Calculations with PBE in VASP gave the lattice parameter a and density listed here. The table holds 10 crystals with the diamond structure.

| crystal | a (Å) | density (g/cm³) |
|---|---|---|
| Li | 5.859 | 0.5 |
| Nb | 5.912 | 6.0 |
| Au | 6.169 | 11.1 |
| Rh | 5.518 | 8.1 |
| Mg | 6.868 | 1.0 |
| Na | 7.410 | 0.8 |
| H | 3.013 | 0.5 |
| Bi | 7.288 | 7.2 |
| C | 3.573 | 3.5 |
| Ni | 5.099 | 5.9 |

There is no clear link between density and lattice parameter a in these data.